**Crystals of two elements: density and volume per atom**

We calculated the density and volume per atom of 7 crystals of two elements. The method was HLE16, and the program was ABACUS 3.10.1. The mean atomic mass is derived from the formula of each crystal. It is not an output of the calculations.

| crystal | structure | density (g/cm³) | mean atomic mass (u) | volume per atom (Å³) |
|---|---|---|---|---|
| CdTe | zinc blende | 6.1 | 120.00 | 32.9 |
| GaSb | zinc blende | 6.1 | 95.74 | 26.3 |
| PbS | rock salt | 8.3 | 119.63 | 23.9 |
| InP | zinc blende | 5.2 | 72.90 | 23.2 |
| ZnSe | zinc blende | 5.5 | 72.18 | 22.0 |
| GaAs | zinc blende | 5.7 | 72.32 | 21.0 |
| InPd | CsCl type | 12.1 | 110.62 | 15.2 |

- Of all crystals listed, InPd has the highest density (12.1 g/cm³). InP has the lowest density (5.2 g/cm³).
- The density generally increases with the mean atomic mass. This holds for most, though not necessarily all, of the crystals.
- Compare CdTe with InPd. The mean atomic mass is 120.00 u for CdTe and 110.62 u for InPd. The density, however, is 6.1 g/cm³ for CdTe and 12.1 g/cm³ for InPd, so that of CdTe is lower.
- The heavier atoms of CdTe do not make it the denser crystal. Each atom takes up more room, with 32.9 Å³ against 15.2 Å³ for InPd. This difference in volume fully accounts for the lower density of CdTe.